Below are the maximum atomic spin moment and maximum gap near the Fermi level of 8 point defects in crystals that contain magnesium. The calculations used PBE0@PBE as implemented in GPAW 26.7.0. The geometries used here come from earlier relaxations with PBEsol.

\begin{tabular}{lrrrr}
\hline
crystal & crystal structure & defect & max. spin moment of an atom (μB) & max. gap near the Fermi level (eV) \\
\hline
BaLi2MgAsPO8 & P3 & 16.7\% Hg & 0.324 & 3.2 \\
Mg3B2O6 & Pnnm & 12.5\% Hg & 0.295 & 3.9 \\
MgSO4 & Pnma & 6.25\% N & 0.269 & 4.3 \\
Mg2HfSiO6 & R3 & Sb-doped, cell of 40 atoms & 0.222 & 3.0 \\
Mg4AsCl5 & P-62m & S-doped, cell of 30 atoms & 0.190 & 3.0 \\
MgSiN2 & I-42d & Mg vacancy, cell of 31 atoms & 0.164 & 2.4 \\
Mg2NCl & R-3m & Mg vacancy, cell of 27 atoms & 0.155 & 3.0 \\
Sr2MgH6 & P-3m1 & H vacancy, cell of 26 atoms & 0.036 & 1.9 \\
\hline
\end{tabular}

The maximum atomic spin moment ranges from 0.036 μB for the H vacancy in Sr2MgH6 to 0.324 μB for BaLi2MgAsPO8 with 16.7% Hg. The maximum atomic spin moment and the maximum gap near the Fermi level tend to rise together: a larger maximum atomic spin moment usually comes with a larger maximum gap near the Fermi level. BaLi2MgAsPO8 with 16.7% Hg and MgSO4 with 6.25% N run counter to this tendency. The maximum atomic spin moment of BaLi2MgAsPO8 with 16.7% Hg (0.324 μB) exceeds that of MgSO4 with 6.25% N (0.269 μB), whereas the maximum gap near the Fermi level of BaLi2MgAsPO8 with 16.7% Hg (3.2 eV) is smaller than that of MgSO4 with 6.25% N (4.3 eV).